Tabulated net spin moment per atom and Fermi velocity for crystals of three elements

For 12 crystals of three elements, the net spin moment per atom and Fermi velocity were calculated with PBE in SIESTA, and the results are collected in the following table. Relaxation of the crystal structures had been carried out with PBEsol before the present calculations were made. Unlike the other quantities, the mean atomic mass follows from the formula and is not a calculated result.

| crystal | structure | mean atomic mass (u) | net moment per atom (μB) | mean Fermi velocity (×10⁵ m/s) |
|---|---|---|---|---|
| LiVSe2 | R-3m | 54.0 | 0.50 | 0.85 |
| V2FeRu | P4/mmm | 64.7 | 0.31 | 2.29 |
| AlCo2Pt | Pmmm | 85.0 | 0.64 | 2.31 |
| CoNi2Ru | P-6m2 | 69.3 | 0.69 | 2.52 |
| VMn2Si | Heusler | 47.2 | 0.23 | 2.57 |
| CoNiRu | I4mm | 72.9 | 0.44 | 3.02 |
| CrCdSe2 | R3m | 80.6 | 1.00 | 3.06 |
| FeNiIr2 | P-6m2 | 124.7 | 0.36 | 3.21 |
| Co2AgIr | P4/mmm | 104.5 | 1.16 | 3.21 |
| Mn2ZnNi | P4/mmm | 58.5 | 1.83 | 3.28 |
| MnNi2Hg | Heusler | 93.2 | 1.14 | 4.40 |
| AlFeCo2 | Heusler | 50.2 | 1.25 | 6.53 |

A tendency is seen for the net spin moment per atom to increase with the Fermi velocity: crystals with a higher Fermi velocity mostly show a larger net spin moment per atom. An exception is provided by VMn2Si and LiVSe2. The Fermi velocity is higher for VMn2Si, at 2.57 ×10⁵ m/s compared with 0.85 ×10⁵ m/s, yet the net spin moment per atom of VMn2Si is smaller, at 0.23 μB compared with 0.50 μB. A similar exception is presented by FeNiIr2 relative to CoNi2Ru. The Fermi velocity of FeNiIr2 is higher (3.21 ×10⁵ m/s against 2.52 ×10⁵ m/s), while its net spin moment per atom is smaller, with 0.36 μB compared with 0.69 μB.